**Calculated mean nearest-neighbour distance, layer spacing, interlayer binding energy and minimum direct gap for sheets that contain tellurium**

Listed here are 9 sheets that contain tellurium with their mean nearest-neighbour distance, layer spacing, interlayer binding energy and minimum direct gap, as calculated with r2SCAN+D3(BJ) in GPAW 26.7.0.

| crystal | form | mean nearest-neighbour distance (Å) | layer spacing (Å) | binding energy of the two layers (J/m²) | minimum direct gap (eV) |
|---|---|---|---|---|---|
| GaInTeSe | parallel, Te over In | 2.628 | 8.48 | 0.2439 | 1.513 |
| GaInTe2 | parallel, Te over a hollow | 2.677 | 8.74 | 0.2344 | 1.335 |
| Ga2TeSe | turned 180°, Te over a hollow | 2.497 | 8.24 | 0.2421 | 1.432 |
| ZnSnTe2 | turned 180°, Te over Te | 2.699 | 9.18 | 0.1594 | 0.683 |
| Bi2Te2S | turned 180°, Te over S | 3.014 | 10.26 | 0.2956 | 0.983 |
| HgPbTe2 | parallel, Te over a hollow | 2.885 | 8.52 | 0.2632 | 0.746 |
| HfTeSe | parallel, Se over Se | 2.740 | 6.52 | 0.3173 | 0.960 |
| Bi2TeSe2 | turned 180°, Se over Te | 2.938 | 10.07 | 0.3040 | 1.146 |
| Bi2Te2Se | turned 180°, Te over Te | 3.015 | 10.35 | 0.3029 | 0.868 |

I see a general tendency for the layer spacing to be larger in crystals whose mean nearest-neighbour distance is larger. Compare HgPbTe2 and ZnSnTe2. Although the mean nearest-neighbour distance of HgPbTe2 (2.885 Å) is larger than that of ZnSnTe2 (2.699 Å), the layer spacing of HgPbTe2 (8.52 Å) is smaller than that of ZnSnTe2 (9.18 Å).